Computed volume per atom and Young's modulus for crystals that contain germanium

For 10 crystals that contain germanium, the volume per atom and Young's modulus were computed with PET-MAD-S 1.6+D3(BJ) in UPET, and the results appear in the table. The average atomic mass came from the formula alone, not from the calculations.

```
crystal              volume per atom (Å³)  mean atomic mass (u)  Young's modulus (GPa)
GeC (P6_3mc)                       11.804                 42.32                    356
W2MoSi3Ge3 (C2)                    13.850                 85.09                    343
W2MoSiGe5 (C2)                     14.410                 94.98                    316
Zn2SiGeN4 (Pc)                     10.689                 35.94                    283
Mg2GeSnN4 (Pc)                     12.727                 37.00                    196
Ti2PdPtSiGe (Pmm2)                 16.781                 82.99                    169
HfSi3GeSnN8 (Pm)                   12.384                 40.44                    158
MgAg2GeTeS3 (Cc)                   23.699                 67.06                     43
InGeTe3 (R-3)                      30.993                114.05                     37
Mg2Ag4Ge2Te5S3 (P1)                27.188                 84.97                     33
```

The Young's modulus ranged from 33 GPa for Mg2Ag4Ge2Te5S3 to 356 GPa for GeC. Where the volume per atom was larger, the Young's modulus was usually lower. Not every pair followed this tendency. W2MoSiGe5 had the larger volume per atom (14.410 Å³ against 12.384 Å³ for HfSi3GeSnN8), yet its Young's modulus was higher: 316 GPa against 158 GPa. A similar departure appeared when W2MoSi3Ge3 was set beside Zn2SiGeN4. Although the volume per atom of W2MoSi3Ge3 was larger, at 13.850 Å³ to 10.689 Å³, its Young's modulus was higher, at 343 GPa against 283 GPa.